**Surface energy and mean nearest-neighbour distance of films that contain sodium**

The table contains 16 films that contain sodium together with their surface energy and mean nearest-neighbour distance, which were calculated with PET-OMAD-S in UPET.

| crystal | crystal structure | film | surface energy (J/m²) | mean nearest-neighbour distance (Å) |
|---|---|---|---|---|
| NaScPd2(110) | P4/mmm | 6.8 Å | 0.9 | 2.7455 |
| NaLiAl2Se4(010) | C222_1 | 9.6 Å | 0.9 | 2.4729 |
| NaLaZn2Ag2(010) | Cm | 4.7 Å | 0.8 | 2.7368 |
| Na2PtO2(010) | Immm | 9.3 Å | 0.7 | 2.1293 |
| NaScTeS(11-20) | R3m | 6.0 Å | 0.7 | 2.6271 |
| NaAlGe(100) | P4/nmm | 10.4 Å | 0.7 | 2.7318 |
| Na2BrCl(10-10) | R-3m | 10.8 Å | 0.5 | 2.7043 |
| NaIn(001) | Fd-3m | 5.6 Å | 0.5 | 3.1891 |
| NaC(110) | I4_1/acd | 4.8 Å | 0.4 | 1.8773 |
| Na2TeO3(100) | Pma2 | 10.6 Å | 0.4 | 2.0878 |
| Na2Se(110) | antifluorite | 14.5 Å | 0.4 | 2.8885 |
| Na2Zn2S3(010) | P2_1/c | 3.5 Å | 0.4 | 2.3314 |
| NaAg2SbS4(100) | I-42m | 6.1 Å | 0.3 | 2.4101 |
| Na6ZnSn2(010) | C2/m | 5.4 Å | 0.3 | 2.8678 |
| Na3Sn(100) | I4/mmm | 4.8 Å | 0.3 | 3.1721 |
| Na3PSe4(100) | P-42_1c | 11.0 Å | 0.3 | 2.4884 |

No clear relation between mean nearest-neighbour distance and surface energy could be seen in this table.